Crystals that contain oxygen, density and mean nearest-neighbour distance

Here you find 8 crystals that contain oxygen, each with its density and mean nearest-neighbour distance. These numbers come from MACE-MPA-0 calculations run in MACE.

| crystal | structure | density (g/cm³) | mean nearest-neighbour distance (Å) |
|---|---|---|---|
| NaClO4 | P4_2/nmc | 2.3 | 1.65 |
| Si2GePbO8 | P3m1 | 3.0 | 1.70 |
| TiSiO4 | Cmmm | 4.2 | 1.83 |
| YGaIn2O6 | P-6m2 | 5.9 | 2.11 |
| ZnCdO2 | Pmc2_1 | 6.0 | 2.06 |
| Ba2ZrSnO6 | P4/mmm | 6.4 | 2.27 |
| CeGa2PbO6 | R32 | 8.0 | 2.08 |
| ZrHf4O10 | C2/m | 9.7 | 2.19 |

The density is highest for ZrHf4O10 (9.7 g/cm³) and lowest for NaClO4 (2.3 g/cm³). In most cases, the crystal with the larger mean nearest-neighbour distance also has the higher density. YGaIn2O6 and ZnCdO2 go against this tendency. With a mean nearest-neighbour distance of 2.11 Å, YGaIn2O6 is above ZnCdO2 (2.06 Å), while the density of YGaIn2O6, 5.9 g/cm³, is lower than that of ZnCdO2, 6.0 g/cm³.